### Crystals of space group R3m that contain arsenic: lattice parameter a and formation energy

Here we collect 8 crystals of space group R3m that contain arsenic. For each one the table gives the lattice parameter a and formation energy, calculated with PBE+D4 using CP2K.

```
crystal      a (Å)  formation energy (eV/atom)
GaBAs2        3.69                      0.0545
As2Te2S       3.92                     -0.0491
As2Te2Se      3.97                     -0.0406
B2SbAs        3.55                      0.2505
As2Te2O       3.80                     -0.1053
GaIn6Sb2As5   4.38                     -0.1176
GaIn6As5P2    4.24                     -0.1943
SrAg4SbAs     4.65                     -0.2613
```

Among these crystals, B2SbAs has the highest formation energy (0.2505 eV/atom) and SrAg4SbAs the lowest (-0.2613 eV/atom). If you compare pairs of crystals, the one with the higher formation energy mostly has the smaller lattice parameter a. An example that breaks the pattern: As2Te2Se (formation energy -0.0406 eV/atom, lattice parameter a 3.97 Å) and As2Te2O (formation energy -0.1053 eV/atom, lattice parameter a 3.80 Å). Although the formation energy of As2Te2Se is higher, its lattice parameter a is larger. Some of these crystals exist only on paper, and calculations of this kind do not show whether they can be made.